For this table we took 18 sheets that contain molybdenum and ran PBE calculations in VASP to get their mean nearest-neighbour distance and ionisation energy.

| crystal | mean nearest-neighbour distance (Å) | ionisation energy (eV) |
|---|---|---|
| MoBr2O2 | 2.032 | 6.96 |
| Hg2MoO4 | 1.920 | 6.94 |
| MoS3 | 2.194 | 6.48 |
| ZrMoS4 | 2.460 | 6.17 |
| MoSnS4 | 2.459 | 5.94 |
| NbMoS4 | 2.437 | 5.89 |
| WMo2S6 | 2.412 | 5.85 |
| Nb2WMoS8 | 2.439 | 5.84 |
| HfMoSnS6 | 2.471 | 5.82 |
| W3MoS8 | 2.417 | 5.75 |
| WMoSe2S2 | 2.458 | 5.45 |
| Mo2TeS3 | 2.460 | 5.36 |
| Mo3Te2Se4 | 2.587 | 5.08 |
| TiMoTe2Se2 | 2.599 | 5.06 |
| CrMoGe2Te6 | 2.626 | 5.04 |
| MoTeSe | 2.606 | 5.02 |
| Mo3Te4Se2 | 2.630 | 4.96 |
| WMoTe2S2 | 2.543 | 4.94 |

MoBr2O2 stood out with the highest ionisation energy of the set, 6.96 eV, and WMoTe2S2 with the lowest ionisation energy, 4.94 eV. As a tendency rather than a strict rule, the crystals with the higher ionisation energies had the smaller mean nearest-neighbour distances. Take ZrMoS4 and W3MoS8. ZrMoS4 had a higher ionisation energy (6.17 eV vs. 5.75 eV) but a larger mean nearest-neighbour distance (2.460 Å vs. 2.417 Å), which went against the trend. Among the 7 crystals that contain tellurium, the average ionisation energy was 5.07 eV, against 6.10 eV among all the others.